Below are the shear modulus, Poisson's ratio and elastic constant C13 of 10 crystals that contain oxygen, obtained from SevenNet-l3i5 calculations in SevenNet 0.13.0. The mean atomic mass is independent of the calculations, being determined by the formula.

| crystal | shear modulus (GPa) | Poisson's ratio | C13 (GPa) | mean atomic mass (u) |
|---|---|---|---|---|
| Ca2TiRuO6 (P4/mmm) | 73.54 | 0.3179 | 120.67 | 33 |
| LiBiO3 (R-3c) | 54.08 | 0.2626 | 64.12 | 53 |
| Mg4ZnO5 (R-3m) | 85.68 | 0.2534 | 73.67 | 24 |
| HfTiInCuO6 (R3) | 45.91 | 0.3392 | 77.17 | 50 |
| Y2ScAlO6 (P-6m2) | 69.90 | 0.3106 | 124.26 | 35 |
| LuSc2AlO6 (R3) | 79.62 | 0.2955 | 99.20 | 39 |
| MnZnSO (P3m1) | 18.28 | 0.3891 | 51.74 | 42 |
| ScGaIn2O6 (P-6m2) | 61.61 | 0.3215 | 99.29 | 44 |
| In2CO (P3m1) | 37.09 | 0.3265 | 73.74 | 64 |
| Zn5CuO6 (P-4m2) | 30.90 | 0.3901 | 120.63 | 41 |

Ordered by Poisson's ratio, the crystals fall roughly into the reverse order of shear modulus. Ca2TiRuO6 is an exception: its Poisson's ratio is higher than that of LiBiO3 (0.3179 against 0.2626), yet its shear modulus is higher (73.54 GPa against 54.08 GPa). The lowest Poisson's ratio, 0.2534, belongs to Mg4ZnO5, and the highest, 0.3901, to Zn5CuO6.